**Results: band gap and volume per atom for crystals that contain oxygen**

I used VASP with MS2 to calculate the band gap and volume per atom of the 9 crystals that contain oxygen in this table.

| crystal | structure | band gap (eV) | volume per atom (Å³) |
|---|---|---|---|
| In2O3 | R-3c | 1.37 | 12.811 |
| ZrHClO | Pmm2 | 0.00 | 13.868 |
| CaTiO3 | Amm2 | 2.37 | 11.569 |
| Sb2SeO2 | I4/mmm | 0.00 | 16.483 |
| Ta2O5 | I4/mmm | 1.83 | 18.829 |
| CdO | rock salt | 0.00 | 13.142 |
| Sr2TiSnO6 | P4/mmm | 3.27 | 12.723 |
| LuYAl2O6 | R32 | 5.64 | 9.921 |
| BaBiO3 | C2/m | 0.00 | 16.576 |

On the whole, the volume per atom is smaller where the band gap is larger. One pair that does not fit is Ta2O5 (band gap 1.83 eV, volume per atom 18.829 Å³) and CdO (band gap 0.00 eV, volume per atom 13.142 Å³). The band gap of Ta2O5 is larger, and still its volume per atom is larger.